This table gives the birefringence and density for 7 crystals that contain oxygen. The values come from calculations with r2SCAN, done in the unnamed code.

```
crystal    structure  birefringence, extraordinary less ordinary index  density (g/cm³)
SrCaTi2O6      I-42m                                             0.012            4.593
Ba2YNbO6       Fm-3m                                             0.000            6.060
Ga4CN2O        I-42m                                            -0.002            5.917
MgCO3           R-3c                                            -0.177            3.018
ZnSiO3           R3c                                            -0.026            5.612
CaO        rock salt                                             0.000            3.379
Mg4SiSnO8      F-43m                                             0.000            4.252
```

The density does not follow the birefringence in any clear way in this table. Of all crystals in the table, Ba2YNbO6 has the highest density, at 6.060 g/cm³. The lowest density belongs to MgCO3, at 3.018 g/cm³.

Some of these crystals exist only on paper. Calculations like these do not show whether they can be made.